Results for crystals of three elements: band gaps

For 20 crystals of three elements, the band gaps were calculated with G0W0@PBE using ABINIT 10.8.3. The results are collected in the following table. The geometries were taken from an earlier relaxation carried out with PBEsol. Unlike the other columns, the mean atomic mass is derived from the formula alone and was not calculated.

\begin{tabular}{lrr}
\hline
crystal & band gap (eV) & mean atomic mass (u) \\
\hline
CsRbCl2 (P4/mmm) & 7.602 & 72.32 \\
Cs3BrCl2 (P-3m1) & 7.292 & 91.59 \\
RbClF2 (R-3m) & 7.282 & 39.73 \\
Cs2BrCl (Heusler) & 7.277 & 95.29 \\
SnSiO4 (F-43m) & 5.873 & 35.13 \\
CaZrO3 (cubic perovskite) & 4.978 & 35.86 \\
NaTlCl2 (P4/mmm) & 4.512 & 74.57 \\
Al2GaN3 (P3m1) & 4.211 & 27.62 \\
NaNbO3 (Amm2) & 3.425 & 32.78 \\
NaNbO3 (Pm) & 3.343 & 32.78 \\
KNbO3 (Amm2) & 3.178 & 36.00 \\
Mg3SeS2 (P-6m2) & 3.114 & 36.00 \\
TiSiO4 (Cmmm) & 2.785 & 23.32 \\
KNbO3 (P4mm) & 2.670 & 36.00 \\
NaNbO3 (cubic perovskite) & 2.598 & 32.78 \\
ZrTeO4 (Cmmm) & 1.878 & 47.14 \\
CsGeCl3 (cubic perovskite) & 1.534 & 62.38 \\
Mg3Te2Se (P-6m2) & 1.299 & 67.85 \\
Ca3SbAs (Pm-3m) & 0.968 & 63.38 \\
Pb2SbI (P3m1) & 0.468 & 165.76 \\
\hline
\end{tabular}

No clear relation between the mean atomic mass and the band gap can be seen in this table.